Minimum optical phonon frequency, maximum zone-centre phonon frequency without LO shift and maximum atomic spin moment of crystals of two elements

The table below lists the minimum optical phonon frequency, maximum zone-centre phonon frequency without LO shift and maximum atomic spin moment of 8 crystals of two elements, all calculated with PBEsol in SIESTA 5.4.2.

```
crystal	structure	min. optical phonon at Γ (cm⁻¹)	max. phonon at Γ, no LO shift (cm⁻¹)	max. spin moment of an atom (μB)
MnO	P4_2/mmc	192	581.9	3.24
Fe3Pt	Cu3Au type	139	286.7	2.68
FeSe	NiAs type	120	222.1	2.43
MnB2	P6/mmm	407	921.4	1.68
VO2	P4_2/mnm	-236	704.3	1.00
CoO	P4_2/mmc	197	611.0	0.46
TiAu2	I4/mmm	134	223.1	0.31
GaNi3	Cu3Au type	163	268.8	0.26
```

In the maximum atomic spin moment column the two ends are MnO and GaNi3: MnO has the largest maximum atomic spin moment with 3.24 μB, and GaNi3 the smallest maximum atomic spin moment with 0.26 μB. Taken side by side, the maximum zone-centre phonon frequency without LO shift and the maximum atomic spin moment of these crystals scatter without a clear pattern. With nearly equal maximum zone-centre phonon frequency without LO shift (222.1 cm⁻¹ and 223.1 cm⁻¹), FeSe and TiAu2 still end up with quite different values of the maximum atomic spin moment, 2.43 μB and 0.31 μB.

When reading the phonon frequencies below, treat any negative entry as an imaginary frequency, which tells us that the structure is not stable as it stands.